**Titanium vacancies compared by maximum shift of a host atom and outward shift of the neighbours**

The following table brings together 11 titanium vacancies, with maximum shift of a host atom and outward shift of the neighbours for each, as calculated with PBEsol in the unnamed program.

```
crystal	crystal structure	defect	max. shift of a host atom (Å)	mean outward shift of neighbours (Å)
TiTaSi2	P-6m2	Ti vacancy, cell of 35 atoms	0.1	-0.06
TiCu	P4/mmm	Ti vacancy, cell of 31 atoms	0.2	-0.05
HfTiGa4	I-4m2	Ti vacancy, cell of 23 atoms	0.1	-0.05
TiNbB2	Amm2	Ti vacancy, cell of 27 atoms	0.1	0.04
Ti6CN5	C2/m	Ti vacancy (next to 2 C and 4 N), cell of 23 atoms	0.1	0.06
TiTeS	–	Ti vacancy, sheet, cell of 35 atoms	0.2	0.07
TiO2	P4_2/mnm	Ti vacancy, −1% biaxial strain in the (001) plane, cell of 47 atoms	0.4	0.17
BaTiO3	P4mm	Ti vacancy, cell of 39 atoms	0.2	0.17
HfTi2NbO8	Cm	Ti vacancy (site 2 of 2), cell of 35 atoms	0.3	0.18
HfTiO4	P2_1	Ti vacancy, cell of 23 atoms	0.4	0.19
HfTi3O8	C222	Ti vacancy (site 2 of 2), cell of 35 atoms	0.6	0.21
```

Of all the crystals listed, the Ti vacancy in HfTi3O8 has the largest outward shift of the neighbours, namely 0.21 Å, and the Ti vacancy in TiTaSi2 the smallest, namely -0.06 Å. There is a general trend linking the two properties. Crystals whose outward shift of the neighbours is larger mostly have a maximum shift of a host atom that is larger too. The trend does not always hold. The Ti vacancy in Ti6CN5 has a larger outward shift of the neighbours than the Ti vacancy in TiCu (0.06 Å against -0.05 Å), yet its maximum shift of a host atom is smaller: 0.1 Å compared with 0.2 Å.